### The density, formation energy and mean nearest-neighbour distance of crystals of space group C2/m

Using the unnamed code and PBEsol, we obtained the density, formation energy and mean nearest-neighbour distance of 8 crystals of space group C2/m, listed in the table that follows. The mean atomic mass listed alongside is simply derived from each formula.

<table>
<tr><th>crystal</th><th>density (g/cm³)</th><th>mean atomic mass (u)</th><th>formation energy (eV/atom)</th><th>mean nearest-neighbour distance (Å)</th></tr>
<tr><td>YNbO4</td><td>4.503</td><td>40.97</td><td>-3.151</td><td>1.965</td></tr>
<tr><td>ScIn2Cu3O6</td><td>5.831</td><td>46.77</td><td>-1.552</td><td>1.902</td></tr>
<tr><td>SrCaCd4As4</td><td>6.009</td><td>87.70</td><td>-0.604</td><td>2.765</td></tr>
<tr><td>YGa6InN8</td><td>7.181</td><td>45.88</td><td>-0.237</td><td>2.073</td></tr>
<tr><td>TaNbV2C4</td><td>8.887</td><td>52.97</td><td>-0.559</td><td>2.125</td></tr>
<tr><td>Ni8Pd3Pt</td><td>11.379</td><td>81.99</td><td>0.024</td><td>2.532</td></tr>
<tr><td>ReGe2</td><td>11.581</td><td>110.49</td><td>-0.051</td><td>2.533</td></tr>
<tr><td>ScZnAu6</td><td>15.816</td><td>161.52</td><td>-0.326</td><td>2.846</td></tr>
</table>

Crystals with a higher formation energy tend to have a higher density as well, though not necessarily without exceptions. The trend does not hold for Ni8Pd3Pt and ScZnAu6. Although the formation energy of Ni8Pd3Pt is higher (0.024 eV/atom versus -0.326 eV/atom), its density (11.379 g/cm³) is lower than that of ScZnAu6 (15.816 g/cm³). The formation energy ranges from -3.151 eV/atom for YNbO4 to 0.024 eV/atom for Ni8Pd3Pt.